This data set lists the ionisation energy, surface energy and mean nearest-neighbour distance of 12 films that contain bismuth, all calculated with r2SCAN in the unnamed plane-wave code.

```
crystal           crystal structure    film  ionisation energy (eV)  surface energy (J/m²)  mean nearest-neighbour distance (Å)
AlBiO3(11-20)                   R3c   8.1 Å                     5.5                    1.3                                1.905
Sr2ScBiO6(11-20)                R-3   8.7 Å                     6.1                    1.2                                2.106
NaBiO3(11-20)                   R-3  11.2 Å                     7.2                    1.0                                2.117
SrBiClO2(100)                  Cmcm  11.4 Å                     6.1                    1.0                                2.366
Na3BiO4(100)                  I-42m  10.5 Å                     6.1                    0.8                                2.084
LaBiTeO2(100)                  I4mm   4.0 Å                     4.6                    0.6                                2.346
Li9Bi2Sb(001)                  Immm   7.0 Å                     4.2                    0.6                                2.742
AlInBiAs(11-20)                 R3m   6.7 Å                     4.9                    0.5                                2.567
TiAlBi2O6(11-20)                R-3   5.5 Å                     3.6                    0.5                                1.877
Na3Bi(110)                    Fm-3m  13.4 Å                     3.5                    0.4                                3.184
SrAgBiSe3(010)               P2_1/m   4.2 Å                     5.3                    0.4                                2.697
CuBiTeO(100)                 P4/nmm   4.0 Å                     3.7                    0.3                                2.259
```

In general, the surface energy follows the ionisation energy: where the ionisation energy is higher, the surface energy is usually higher too. An example that runs the other way is SrAgBiSe3(010), whose ionisation energy of 5.3 eV is higher than the 4.2 eV of Li9Bi2Sb(001), while its surface energy, 0.4 J/m², is lower than the 0.6 J/m² found for Li9Bi2Sb(001). For the 3 crystals that contain strontium, the mean ionisation energy comes to 5.8 eV, against 4.8 eV for the other entries.